The formation energy, volume per atom and effective hole mass of crystals of space group R-3m from calculations

For 14 crystals of space group R-3m, we compute the formation energy, volume per atom and effective hole mass with rev-vdW-DF2, using CP2K 2026.2, and collect the results in the table below. We do not calculate the mean atomic mass. We take it from the formula of each crystal.

| crystal | formation energy (eV/atom) | mean atomic mass (u) | volume per atom (Å³) | hole mass (mₑ) |
|---|---|---|---|---|
| Mg3ZnSe4 | -1.0057 | 57 | 20.805 | 0.6 |
| SrAs2C | 0.2170 | 62 | 34.051 | 0.2 |
| Pb8Te4SeS3 | -0.5773 | 146 | 31.995 | 0.1 |
| YGaN2 | -0.9750 | 47 | 12.200 | 0.7 |
| YAlN2 | -1.4893 | 36 | 11.565 | 0.4 |
| SrCN2 | -0.9527 | 32 | 17.412 | 0.9 |
| ScGaN2 | -1.1500 | 36 | 10.557 | 0.6 |
| ScAlN2 | -1.7599 | 25 | 9.896 | 0.5 |
| SrCaBr4 | -2.3495 | 75 | 32.051 | 0.8 |
| Bi2TeS2 | -0.3480 | 122 | 29.325 | 0.4 |
| HfGe5N8 | -0.2989 | 47 | 10.989 | 0.3 |
| ScInN2 | -0.9912 | 47 | 12.198 | 0.4 |
| YInN2 | -0.9348 | 58 | 13.841 | 0.4 |
| SrCaCl4 | -2.6673 | 45 | 26.843 | 1.0 |

Of all the crystals here, SrCaCl4 shows the largest effective hole mass, at 1.0 mₑ, while Pb8Te4SeS3 shows the smallest effective hole mass, at 0.1 mₑ. Most crystals follow one pattern here: the larger the effective hole mass, the lower the formation energy.

Compared with YAlN2, SrCN2 goes against the trend. It has a larger effective hole mass, 0.9 mₑ instead of 0.4 mₑ, and still its formation energy of -0.9527 eV/atom is higher than the -1.4893 eV/atom of YAlN2. YGaN2 and ScAlN2 also break the trend. The effective hole mass of YGaN2 is larger (0.7 mₑ versus 0.5 mₑ), yet YGaN2 has a higher formation energy, -0.9750 eV/atom against -1.7599 eV/atom. Averaged over the 4 crystals that contain strontium, the effective hole mass is 0.7 mₑ. For the remaining crystals, the mean is 0.4 mₑ. The effective hole mass does not move steadily in either direction through the series YAlN2 0.4 mₑ, YGaN2 0.7 mₑ, YInN2 0.4 mₑ, in which one element moves down its group.